Worked example with crystals of two elements and their maximum atomic spin moments

For this exercise we took 9 crystals of two elements and calculated their maximum atomic spin moments with r2SCAN, using GPAW. The results are in the table. All structures had been relaxed with PBEsol before we ran the calculations described here. The mean atomic mass in the table was not a result of the calculations. It followed directly from the chemical formula.

| crystal | structure | mean atomic mass (u) | max. spin moment of an atom (μB) |
|---|---|---|---|
| CuRu3 | Cu3Au type | 91.69 | 0.94 |
| CoS2 | Pa-3 | 41.02 | 0.96 |
| NiPt2 | fluorite | 149.62 | 1.17 |
| CoNi7 | Fm-3m | 58.72 | 1.94 |
| CoNi | P4/nmm | 58.81 | 1.94 |
| Fe3Sn | P6_3/mmc | 71.56 | 2.61 |
| FeCo | Fd-3m | 57.39 | 2.72 |
| FeNi | WC type | 57.27 | 2.77 |
| MnSe2 | Pa-3 | 70.96 | 3.12 |

In this set of crystals, the maximum atomic spin moment told us little about the mean atomic mass. We saw no clear pattern between them. Looking down the maximum atomic spin moment column, we found the largest value for MnSe2 (3.12 μB) and the smallest for CuRu3 (0.94 μB). It was also useful to average by group. For the 3 crystals that contain iron, the mean maximum atomic spin moment came to 2.70 μB, compared with 1.68 μB for the remaining crystals.